**Crystals of three elements: calculated minimum optical phonon frequency and volume per atom**

What follows is a table of 9 crystals of three elements with their minimum optical phonon frequency and volume per atom, each value calculated with PBE+D3 in VASP.

| crystal | min. optical phonon at Γ (cm⁻¹) | volume per atom (Å³) |
|---|---|---|
| LiSbTe2 (R-3m) | 55.06 | 27.87 |
| CaAuBi (half-Heusler) | 90.22 | 27.13 |
| LiAsSe2 (C2/m) | 74.05 | 21.20 |
| InB3As4 (P-43m) | 95.65 | 17.23 |
| CuAgO (Cmme) | 57.59 | 15.54 |
| ZnCdO2 (P3m1) | 64.65 | 14.44 |
| BaSnO3 (cubic perovskite) | 117.52 | 14.37 |
| Zn2CuAu (Heusler) | 105.00 | 14.27 |
| B2PN (Cm) | 281.06 | 9.67 |

The highest minimum optical phonon frequency belongs to B2PN and the lowest minimum optical phonon frequency belongs to LiSbTe2, with values of 281.06 cm⁻¹ and 55.06 cm⁻¹. The minimum optical phonon frequency tends to move opposite to the volume per atom, in the sense that crystals whose volume per atom is larger mostly have a lower minimum optical phonon frequency. CaAuBi and CuAgO go against the trend. With a volume per atom of 27.13 Å³, CaAuBi lies above CuAgO at 15.54 Å³, while its minimum optical phonon frequency is higher, at 90.22 cm⁻¹ against 57.59 cm⁻¹.